# Crystals that contain antimony and their mean nearest-neighbour distance, maximum zone-centre phonon frequency without LO shift, longitudinal speed of sound and estimated Vickers hardness

For 11 crystals that contain antimony, the mean nearest-neighbour distance, maximum zone-centre phonon frequency without LO shift, longitudinal speed of sound and estimated Vickers hardness were calculated with PET-OMAD-S, using UPET 0.3.1, and the results are collected in the following table.

| crystal | structure | mean nearest-neighbour distance (Å) | max. phonon at Γ, no LO shift (cm⁻¹) | longitudinal speed of sound (km/s) | estimated Vickers hardness (GPa) |
|---|---|---|---|---|---|
| GaIn5Sb6 | P3m1 | 2.777 | 196 | 3.45 | 2.91 |
| GaIn4Sb5 | R3m | 2.768 | 201 | 3.51 | 3.13 |
| Ga5Sb4As | R3m | 2.584 | 243 | 3.97 | 4.11 |
| GaAlSb2 | I-42d | 2.651 | 315 | 4.18 | 4.24 |
| AlIn2Sb2P | P3m1 | 2.613 | 317 | 4.07 | 3.65 |
| In5SbAsP3 | R3m | 2.586 | 319 | 4.13 | 3.78 |
| Ga3SbAsP | Imm2 | 2.453 | 326 | 4.63 | 5.30 |
| Ga4SbAs2P | Pmm2 | 2.428 | 345 | 4.60 | 5.38 |
| Al2SbP | R3m | 2.447 | 410 | 5.45 | 4.59 |
| Al7SbAs5P | R3m | 2.452 | 432 | 5.55 | 5.20 |
| In3BSb4 | P-43m | 2.515 | 443 | 3.72 | 3.43 |

As the estimated Vickers hardness increases, the longitudinal speed of sound mostly increases too. Not every pair follows this pattern. For Ga4SbAs2P the estimated Vickers hardness is 5.38 GPa and for Al2SbP it is 4.59 GPa, so Ga4SbAs2P has the higher estimated Vickers hardness, yet the longitudinal speed of sound of Ga4SbAs2P, 4.60 km/s, is lower than the 5.45 km/s of Al2SbP. Some of these crystals exist only on paper, and calculations of this kind do not show whether all of them can be made.